The following table reports calculated values of the band gap and longitudinal speed of sound for 11 crystals of space group P-4m2 that contain arsenic, obtained at the r2SCAN level in VASP 6.6.1.

| crystal | band gap (eV) | longitudinal speed of sound (km/s) |
|---|---|---|
| In2SbAs | 0.000 | 3.85 |
| AlGaIn2As4 | 0.723 | 4.75 |
| In2AsN | 0.000 | 4.56 |
| AlBAs2 | 0.955 | 6.63 |
| GaBAs2 | 0.759 | 6.09 |
| Al3CuAs2Te2 | 1.069 | 4.93 |
| AlInAs2 | 1.197 | 4.93 |
| In4Sb3As | 0.000 | 3.84 |
| Th2AsPTe2 | 0.000 | 3.91 |
| In2BiAs | 0.000 | 3.36 |
| CdSnAs2 | 0.000 | 3.99 |

At one end of the range of longitudinal speeds of sound stands AlBAs2 with 6.63 km/s, at the other In2BiAs with 3.36 km/s. On the whole, the band gap and the longitudinal speed of sound rise together: where the band gap is larger, the longitudinal speed of sound is usually higher too. One pair that goes against it is AlInAs2 and AlBAs2. Although AlInAs2 has the larger band gap, 1.197 eV compared with 0.955 eV, its longitudinal speed of sound of 4.93 km/s is lower than the 6.63 km/s of AlBAs2. For the 4 crystals that contain aluminium, the mean longitudinal speed of sound comes to 5.31 km/s, and for the remaining crystals to 4.23 km/s.